**Table of Fermi velocity and bulk modulus for crystals that contain nitrogen**

For 6 crystals that contain nitrogen, HSE06 calculations in the unnamed plane-wave code yield the Fermi velocity and bulk modulus shown in the table.

| crystal | structure | mean Fermi velocity (×10⁵ m/s) | bulk modulus (GPa) |
|---|---|---|---|
| AlWN2 | P3m1 | 2.795 | 268 |
| ZrCuN2 | P3m1 | 3.110 | 185 |
| WMoN2 | P3m1 | 4.087 | 309 |
| NbVN2 | P3m1 | 4.216 | 260 |
| HfTi2N | Cmmm | 4.948 | 166 |
| Hf2AlN | R-3m | 6.283 | 160 |

The Fermi velocity and the bulk modulus mostly move in opposite directions across the table. WMoN2 and AlWN2 go the other way. WMoN2 has the higher Fermi velocity, 4.087 ×10⁵ m/s against 2.795 ×10⁵ m/s, and still its bulk modulus is higher, 309 GPa against 268 GPa. WMoN2 has the highest bulk modulus in the table, at 309 GPa, and Hf2AlN the lowest, at 160 GPa.